Calculations with HSE06 in VASP supplied the minimum direct gaps shown here for 8 crystals of space group R3m. Before the calculations, each structure was relaxed with r2SCAN+D3(BJ). Values of mean atomic mass follow from the formula alone.

```
crystal    minimum direct gap (eV)  mean atomic mass (u)
Bi4Te3Se3                      0.6                 145.6
Bi4Te3S3                       0.7                 131.5
Bi4Te3O3                       1.2                 126.7
SnPbAs2                        0.9                 118.9
InSbTe2Se                      0.6                 114.2
MoTeS                          1.9                  85.2
WMo3Se4S4                      2.0                  76.3
MoSeS                          2.0                  69.0
```

As a rule, though not always, the entries with a higher mean atomic mass show a smaller minimum direct gap. Consider Bi4Te3O3 and InSbTe2Se. Although the mean atomic mass of Bi4Te3O3 is higher (126.7 u against 114.2 u), its minimum direct gap is larger: 1.2 eV against 0.6 eV. For Bi4Te3O3 1.2 eV, Bi4Te3S3 0.7 eV, Bi4Te3Se3 0.6 eV, where one element moves down its group, the minimum direct gap goes down at every step.